Calculated substitution energy, maximum gap near the Fermi level and distance to the site's neighbours for chlorine-doped crystals

We calculated the substitution energy, maximum gap near the Fermi level and distance to the site's neighbours of 13 chlorine-doped crystals. The method was PBEsol. The program was GPAW. The results are collected in the table below.

| crystal | crystal structure | defect | substitution energy (eV) | max. gap near the Fermi level (eV) | mean distance to neighbours (Å) |
|---|---|---|---|---|---|
| CsI | rock salt | Cl-doped, cell of 32 atoms | −0.472 | 3.892 | 3.621 |
| Na6ZnSe4 | P6_3mc | Cl-doped, cell of 44 atoms | 0.262 | 1.556 | 2.884 |
| Ga7Te10 | R32 | Cl-doped, cell of 34 atoms | −0.365 | 0.729 | 2.855 |
| Cs6ZnSnS6 | Cm | Cl-doped, cell of 28 atoms | −0.168 | 0.855 | 2.829 |
| Mn2SeS | R-3m | Cl-doped, cell of 28 atoms | −0.057 | 0.488 | 2.803 |
| As2S3 | – | Cl-doped, sheet, cell of 20 atoms | 0.022 | 0.960 | 2.757 |
| ZnCd5SeS5 | P2 | Cl-doped, cell of 24 atoms | 0.650 | 0.901 | 2.727 |
| SrLi4Se2Br2 | P4/mmm | Cl-doped, cell of 36 atoms | 0.396 | 2.707 | 2.474 |
| MgZn5O6 | P3m1 | Cl-doped, cell of 36 atoms | 2.277 | 0.713 | 2.418 |
| SiC | wurtzite | Cl-doped, cell of 36 atoms | 6.035 | 1.700 | 2.402 |
| BeSe | zinc blende | Cl-doped, cell of 54 atoms | 1.570 | 2.478 | 2.338 |
| CaCrF4 | I4/mcm | Cl-doped, cell of 24 atoms | 2.662 | 1.220 | 2.248 |
| ScAl2InO6 | P-3m1 | Cl-doped, cell of 40 atoms | 5.252 | 2.535 | 2.243 |

Which crystal has the largest distance to the site's neighbours? The answer is Cl-doped CsI, with 3.621 Å. The smallest distance to the site's neighbours is found for Cl-doped ScAl2InO6, with 2.243 Å. There is a tendency in the table. Crystals with a larger distance to the site's neighbours generally show a lower substitution energy. It holds for most crystals, but not necessarily for all. Here is one exception. The distance to the site's neighbours of Cl-doped Na6ZnSe4 is 2.884 Å, and that of Cl-doped Cs6ZnSnS6 is 2.829 Å. So Cl-doped Na6ZnSe4 has the larger distance to the site's neighbours. But the substitution energy of Cl-doped Na6ZnSe4 is higher: 0.262 eV, compared with −0.168 eV for Cl-doped Cs6ZnSnS6. Likewise, Cl-doped SiC and Cl-doped CaCrF4 do not fit the tendency. The distance to the site's neighbours of Cl-doped SiC, 2.402 Å, is larger than the 2.248 Å of Cl-doped CaCrF4. Even so, Cl-doped SiC has the higher substitution energy. Its value is 6.035 eV, while Cl-doped CaCrF4 has 2.662 eV. A similar distance to the site's neighbours does not mean a similar substitution energy. Cl-doped MgZn5O6 has 2.418 Å and Cl-doped SiC has 2.402 Å. Yet their substitution energy values are 2.277 eV and 6.035 eV. All defects here are neutral. Their energies assume that atoms are exchanged with the pure elements.